This section records the work function and density of states near the Fermi level calculated for 15 films with (11-20) faces that contain nitrogen. All values came from PBEsol calculations carried out in VASP.

```
crystal	crystal structure	film	work function (eV)	DOS within 0.2 eV of the Fermi level (states/eV per atom)
Hf2Ti2C3N(11-20)	R-3m	7.9 Å	3.716	0.300
VN(11-20)	WC type	6.8 Å	4.141	0.668
HfNb2N3(11-20)	–	9 Å, Hf at the surface	4.146	0.534
HfMoCN(11-20)	P3m1	4.5 Å	3.864	0.776
NbMoN2(11-20)	P-6m2	8.7 Å	4.207	0.413
Mo2N(11-20)	R-3m	7.2 Å	4.187	0.864
ZrTi2CN2(11-20)	P3m1	7.7 Å	3.175	0.377
VMoN2(11-20)	P-6m2	6.9 Å	3.923	0.562
WN(11-20)	wurtzite	7.2 Å	4.210	0.429
Ta10C3S5N2(11-20)	–	8 Å, N at the surface	3.986	0.512
TiMoN(11-20)	P3m1	6.0 Å	3.547	0.672
NbN(11-20)	WC type	8.8 Å	4.142	0.561
Re3N(11-20)	P-6m2	8.4 Å	4.839	0.663
RuMoN2(11-20)	P6_3/mmc	7.1 Å	4.647	0.579
Ti2NO(11-20)	R-3m	6.0 Å	3.049	0.819
```

Knowing the density of states near the Fermi level of a crystal in this table gave little indication of its work function.